For 10 crystals of space group P3m1, the band gaps were calculated with revPBE in VASP. The results are listed in the table below. Structural relaxation preceded the calculations and was done with PBE. The mean atomic mass is not a calculated result. It follows directly from the chemical formula.

```
crystal    mean atomic mass (u)  band gap (eV)
SiSn3O8                      43           1.83
Ga2CS                        46           1.06
YAl4BN6                      24           2.78
Si5Sn3                       62           0.00
Sc2Al3BN6                    22           2.53
TaMoCN                       76           0.00
Cd2TeSe                     108           0.29
SiC3O8                       16           2.13
In2CS                        68           0.00
Al2CS                        25           1.69
```

There is a general tendency for the band gap to be smaller where the mean atomic mass is higher. The tendency does not hold for YAl4BN6 and SiC3O8. The mean atomic mass of YAl4BN6, 24 u, is higher than that of SiC3O8, 16 u, but its band gap, 2.78 eV, is larger than the 2.13 eV of SiC3O8.

In the same way, the band gap of Cd2TeSe (0.29 eV) is larger than that of Si5Sn3 (0.00 eV), even though Cd2TeSe has the higher mean atomic mass of the two (108 u and 62 u respectively). The band gap decreases at each step of the series Al2CS 1.69 eV, Ga2CS 1.06 eV, In2CS 0.00 eV, in which only one element changes, moving down a group of the periodic table. With revPBE, calculated band gaps usually come out smaller than measured values.